Calculated maximum atomic spin moment and density of states near the Fermi level of crystals that contain silicon

The table below lists the maximum atomic spin moment and density of states near the Fermi level of 13 crystals that contain silicon, all calculated with WC in FLEUR MaX-R8.1. Before these calculations, the structures had been relaxed with another method, PBEsol.

```
crystal,structure,max. spin moment of an atom (μB),DOS within 0.2 eV of the Fermi level (states/eV per atom)
EuAl2Si2,P-3m1,6.656,1.1
Co2SiGe,P4/mmm,0.411,0.6
TaMnSi2Pb2,C2/m,3.679,0.6
PdRuSi,P-62m,0.189,0.9
Cr3Si,Fm-3m,0.554,0.8
FeSi,P6_3/mmc,1.363,1.1
CoSi2,P6/mmm,0.000,1.0
VPdPtSi,Pmc2_1,0.997,0.8
Co3Pd3Si2Ge,P-6,0.561,0.9
CoNiSi,half-Heusler,1.014,1.5
MnCdCoSi,P4mm,2.438,0.4
CrFe2Si,Heusler,1.341,1.4
Co2MoSi,Heusler,0.930,1.7
```

We looked for a connection between density of states near the Fermi level and maximum atomic spin moment in these data but found none that is clear. Of all the crystals in the table, EuAl2Si2 has the largest maximum atomic spin moment, at 6.656 μB, and CoSi2 the smallest maximum atomic spin moment, at 0.000 μB. It should be kept in mind that these calculations cannot show whether each crystal can be made. Some exist only on paper.